### Calculated change in volume per atom, distance to the site's neighbours and substitution energy of carbon-doped crystals that contain antimony

I have now computed change in volume per atom, distance to the site's neighbours and substitution energy for 6 carbon-doped crystals that contain antimony with PBEsol, running the unnamed code, and the results are collected in the following table.

| crystal | crystal structure | defect | change in volume (%) | mean distance to neighbours (Å) | substitution energy (eV) |
|---|---|---|---|---|---|
| AlIn3Sb3N | R3m | C-doped, +1.2% biaxial strain in the (0001) plane, cell of 32 atoms | 0.1 | 2.00 | 1.717 |
| InBSbN | R3m | C-doped, cell of 28 atoms | 0.1 | 1.56 | 1.302 |
| CuSbS2 | Pnma | C-doped, cell of 32 atoms | -2.1 | 2.02 | 4.169 |
| GaSb | zinc blende | C-doped, cell of 32 atoms | -2.7 | 2.30 | 3.949 |
| In6SbAs2P3 | P31m | C-doped, cell of 36 atoms | -2.9 | 2.22 | 3.114 |
| AlGaSbP | R3m | C-doped, cell of 28 atoms | -4.1 | 2.04 | 2.384 |

- C-doped CuSbS2 and C-doped AlGaSbP have nearly the same distance to the site's neighbours (2.02 Å and 2.04 Å), yet their change in volume per atom differs clearly, at -2.1 % against -4.1 %.
- I see a general tendency for a larger distance to the site's neighbours to go with a smaller change in volume per atom.
- The trend fails for C-doped GaSb and C-doped AlGaSbP. C-doped GaSb leads in distance to the site's neighbours, 2.30 Å to 2.04 Å, and yet its change in volume per atom of -2.7 % is larger than the -4.1 % of C-doped AlGaSbP.